Maximum gap near the Fermi level and maximum atomic spin moment for a set of point defects in crystals that contain oxygen

Calculations with GAM, carried out in VASP 6.6.1, give the maximum gap near the Fermi level and maximum atomic spin moment of the 6 point defects in crystals that contain oxygen listed below. All calculations start from structures relaxed earlier with HSE06.

| crystal | crystal structure | defect | max. gap near the Fermi level (eV) | max. spin moment of an atom (μB) |
|---|---|---|---|---|
| Ca2PtO4 | Pbam | F-doped, cell of 28 atoms | 0.4 | 0.569 |
| BaTiO3 | R3m | Si-doped, cell of 35 atoms | 1.1 | 0.484 |
| NbAlO4 | C2/m | P-doped, cell of 48 atoms | 1.0 | 0.358 |
| Al2O3 | C2/m | As-doped, cell of 60 atoms | 2.6 | 0.310 |
| ZrSiO4 | I4_1/a | Sb-doped, cell of 48 atoms | 2.3 | 0.265 |
| SrAl4O7 | C2/c | Pb-doped, cell of 48 atoms | 2.3 | 0.242 |

Of all the entries, As-doped Al2O3 reaches the largest maximum gap near the Fermi level and F-doped Ca2PtO4 the smallest maximum gap near the Fermi level, at 2.6 eV and 0.4 eV respectively. Where the maximum atomic spin moment is larger, the maximum gap near the Fermi level is mostly smaller. Compared with Pb-doped SrAl4O7, As-doped Al2O3 has the larger maximum atomic spin moment (0.310 μB against 0.242 μB). Even so, its maximum gap near the Fermi level is larger: 2.6 eV against 2.3 eV.